# Lattice parameter a and lattice parameter b of crystals of space group Immm that contain nitrogen, calculated values

The following table holds 9 crystals of space group Immm that contain nitrogen together with their lattice parameter a and lattice parameter b, all calculated by me with LDA in SIESTA.

| crystal | a (Å) | b (Å) |
|---|---|---|
| Zr3CN2 | 3.24 | 4.569 |
| YAl2N3 | 3.01 | 4.539 |
| YSc4N5 | 3.19 | 4.532 |
| Sc2InN3 | 3.20 | 4.506 |
| ZrNb2CN2 | 3.15 | 4.463 |
| TaNb2CN2 | 3.10 | 4.382 |
| Sc3Al2N5 | 3.01 | 4.348 |
| Al2GaN3 | 2.89 | 4.086 |
| Al2BN3 | 2.69 | 3.967 |

I find the largest lattice parameter a for Zr3CN2 (3.24 Å) and the smallest for Al2BN3 (2.69 Å). In most cases, the crystal with the larger lattice parameter a also has the larger lattice parameter b. Not every pair follows this. For ZrNb2CN2 the lattice parameter a is 3.15 Å and for YAl2N3 it is 3.01 Å, so ZrNb2CN2 has the larger lattice parameter a, yet the lattice parameter b of ZrNb2CN2, 4.463 Å, is smaller than that of YAl2N3, 4.539 Å.